The table lists the defect formation energy, maximum shift of a host atom and outward shift of the neighbours of 11 tin vacancies, calculated with MACE-MPA-0 in MACE.

```
crystal	crystal structure	defect	defect formation energy (eV)	max. shift of a host atom (Å)	mean outward shift of neighbours (Å)
Ge2Sn5C3	P3m1	Sn vacancy (site 5 of 5), cell of 29 atoms	-0.05	2.6	-0.12
Cd3Cu2Sn3O8	C2	Sn vacancy (site 1 of 2), cell of 31 atoms	1.16	1.8	0.39
ZrHf2Sn3N8	P1	Sn vacancy (site 3 of 3), cell of 27 atoms	5.36	0.6	0.28
Sn3N4	P31c	Sn vacancy (site 1 of 2), cell of 27 atoms	7.71	0.6	0.00
SnSiO4	Cmmm	Sn vacancy, +1% biaxial strain in the (001) plane, cell of 23 atoms	8.32	0.4	0.11
HfSnO4	Cmmm	Sn vacancy, cell of 23 atoms	11.31	0.2	0.16
Si2SnO6	C2	Sn vacancy, cell of 35 atoms	11.49	0.2	-0.13
AlAg6Sn	Pmm2	Sn vacancy, cell of 31 atoms	0.87	0.1	-0.07
MnAuSn	half-Heusler	Sn vacancy, cell of 23 atoms	1.75	0.1	-0.07
SnTe	rock salt	Sn vacancy, cell of 31 atoms	0.64	0.0	0.02
Zr3Sn	Pm-3n	Sn vacancy, cell of 31 atoms	2.33	0.0	-0.01
```

Of the crystals listed, the Sn vacancy in Cd3Cu2Sn3O8 had the largest outward shift of the neighbours (0.39 Å) and the Sn vacancy in Si2SnO6 the smallest (−0.13 Å). The maximum shift of a host atom and the outward shift of the neighbours did not follow each other in any evident way. All defects were neutral. Defect energies were calculated with the pure elements as the source and sink of exchanged atoms.